A table of electron affinity, ionisation energy and band gap for sheets that contain selenium

For this exercise we took 6 sheets that contain selenium and calculated their electron affinity, ionisation energy and band gap with vdW-DF-cx, using SIESTA 5.4.2. The results are in the table. We did not relax the structures in this step. They had already been relaxed with r2SCAN+D3(BJ).

| crystal | form | electron affinity (eV) | ionisation energy (eV) | band gap (eV) |
|---|---|---|---|---|
| GaSe | 3 layers | 3.792 | 5.26 | 1.467 |
| Hf2Se3S | single layer | 5.141 | 5.88 | 0.740 |
| ZrHf2Se2S4 | 2 layers | 5.164 | 5.99 | 0.823 |
| In6Se5S | single layer | 4.378 | 6.07 | 1.688 |
| Hf4Se3S5 | single layer | 5.186 | 6.09 | 0.900 |
| HfSn2SeS5 | single layer | 5.700 | 6.44 | 0.742 |

The ionisation energy and the electron affinity tended to move together. Crystals whose ionisation energy was higher mostly had an electron affinity that was larger. Not all crystals followed this. Compared with Hf2Se3S, In6Se5S had a higher ionisation energy, 6.07 eV against 5.88 eV, and still a smaller electron affinity, 4.378 eV against 5.141 eV. Of all the crystals, HfSn2SeS5 had the highest ionisation energy (6.44 eV), while GaSe had the lowest (5.26 eV).